These are my r2SCAN results from the unnamed code for 13 crystals that contain silicon, listing the static permittivity, electronic permittivity and band gap of each.

<table>
<tr><th>crystal</th><th>structure</th><th>static relative permittivity</th><th>electronic relative permittivity</th><th>band gap (eV)</th></tr>
<tr><td>MgZnSiGeP4</td><td>I-4</td><td>11.11</td><td>9.028</td><td>1.58</td></tr>
<tr><td>CaSiP2</td><td>I-42d</td><td>20.39</td><td>8.641</td><td>1.64</td></tr>
<tr><td>HfSi7C8</td><td>Pm</td><td>11.64</td><td>7.730</td><td>2.14</td></tr>
<tr><td>Si3N4</td><td>Fd-3m</td><td>12.00</td><td>4.904</td><td>4.03</td></tr>
<tr><td>SiN</td><td>Pnnm</td><td>7.78</td><td>4.836</td><td>2.05</td></tr>
<tr><td>Si2Ge3SnN8</td><td>Pm</td><td>9.94</td><td>4.668</td><td>2.70</td></tr>
<tr><td>La2CdSiO6</td><td>R-3</td><td>25.59</td><td>4.495</td><td>4.44</td></tr>
<tr><td>Li2MgSiSe3S</td><td>Cm</td><td>6.85</td><td>4.394</td><td>2.96</td></tr>
<tr><td>SiO2</td><td>Pbca</td><td>9.87</td><td>3.205</td><td>6.87</td></tr>
<tr><td>CaMgSi2O6</td><td>C2/c</td><td>8.06</td><td>2.854</td><td>5.96</td></tr>
<tr><td>Zr2Si3GeO12</td><td>P2</td><td>6.07</td><td>2.783</td><td>5.00</td></tr>
<tr><td>LiSiBO4</td><td>I-4</td><td>5.92</td><td>2.609</td><td>7.40</td></tr>
<tr><td>Li2SiO3</td><td>Cmc2_1</td><td>6.04</td><td>2.562</td><td>6.07</td></tr>
</table>

Crystals with a higher static permittivity mostly have a higher electronic permittivity as well, though not in every case. It doesn't hold for every pair. For La2CdSiO6 I get a static permittivity of 25.59 and an electronic permittivity of 4.495, for MgZnSiGeP4 a static permittivity of 11.11 and an electronic permittivity of 9.028, so La2CdSiO6 has the higher static permittivity but its electronic permittivity is lower. A further case is SiO2 against SiN. Although SiO2 has the higher static permittivity (9.87 vs. 7.78), the electronic permittivity of SiO2 is lower than that of SiN, 3.205 vs. 4.836. The 3 crystals that contain lithium have a mean static permittivity of 6.27, the others one of 12.24.